# Overview of mean nearest-neighbour distance, density of states near the Fermi level and layer spacing in sheets that contain sulfur

SIESTA calculations at the vdW-DF-C09 level provide the mean nearest-neighbour distance, density of states near the Fermi level and layer spacing listed here for 6 sheets that contain sulfur.

| crystal | form | mean nearest-neighbour distance (Å) | DOS within 0.2 eV of the Fermi level (states/eV per atom) | layer spacing (Å) |
|---|---|---|---|---|
| LuVS6 | 2 layers | 2.2952 | 0.291 | 8.9529 |
| NbMoS4 | 2 layers | 2.4249 | 0.506 | 5.9636 |
| TaS2 | 4 layers | 2.4695 | 0.745 | 5.8682 |
| TaSeS | 4 layers | 2.5143 | 0.787 | 6.0552 |
| NbTeS | 3 layers | 2.5857 | 1.115 | 6.3825 |
| HfTeS | 2 layers | 2.6507 | 0.216 | 6.2579 |

No clear relation between density of states near the Fermi level and mean nearest-neighbour distance can be seen in this table.